Each row holds one of 6 crystals of space group Amm2. The columns give the effective electron mass, minimum direct gap, effective hole mass and mean nearest-neighbour distance, calculated with r2SCAN in VASP.

```
crystal,electron mass (mₑ),minimum direct gap (eV),hole mass (mₑ),mean nearest-neighbour distance (Å)
ZrHfSi2O8,0.411,3.8,1.490,1.85
NaLiTa2S6,0.828,1.9,1.138,2.34
ZrSnPb2O6,0.469,3.0,0.676,2.11
Zr3HfSe8,0.610,0.8,0.316,2.67
CsPbIBr2,0.188,1.8,0.169,3.25
Ga3InAs4,0.033,0.4,0.080,2.48
```

In most cases, the crystal with the larger mean nearest-neighbour distance has the smaller effective hole mass. Some pairs break this pattern. NaLiTa2S6 and ZrSnPb2O6 go against this tendency. NaLiTa2S6 has the larger mean nearest-neighbour distance of the two (2.34 Å against 2.11 Å). Yet its effective hole mass is larger (1.138 mₑ against 0.676 mₑ). The largest value of the mean nearest-neighbour distance is 3.25 Å, for CsPbIBr2. The smallest is 1.85 Å, for ZrHfSi2O8.